**Computed density of states near the Fermi level and Fermi velocity of crystals that contain antimony**

The values of density of states near the Fermi level and Fermi velocity in the table come from PBE calculations in VASP 6.6.1 on 10 crystals that contain antimony. Before these calculations, we relax the crystal structures with PBEsol. The mean atomic mass does not come from the calculations but follows from the formula.

| crystal | structure | DOS within 0.2 eV of the Fermi level (states/eV per atom) | mean atomic mass (u) | mean Fermi velocity (×10⁵ m/s) |
|---|---|---|---|---|
| VGe2Sb | R3m | 0.751 | 79 | 2.51 |
| Ga2SbBr | R-3m | 0.477 | 85 | 6.05 |
| Ga2SbCl | R-3m | 0.461 | 74 | 5.57 |
| In2SbN | R3m | 0.379 | 91 | 4.99 |
| ZnNiSb | half-Heusler | 0.367 | 82 | 8.65 |
| HgGeSb2 | R3m | 0.320 | 129 | 4.93 |
| MnNiSb | half-Heusler | 0.241 | 78 | 8.18 |
| BSbN2 | R3m | 0.228 | 40 | 4.97 |
| ScSb | rock salt | 0.183 | 83 | 6.86 |
| GaInSbP | P3m1 | 0.164 | 84 | 3.60 |

At 0.751 states/eV per atom, the density of states near the Fermi level of VGe2Sb exceeds that of every other crystal here, and at 0.164 states/eV per atom, the density of states near the Fermi level of GaInSbP falls below all the rest. Sorting by the density of states near the Fermi level leaves the Fermi velocity without any clear pattern.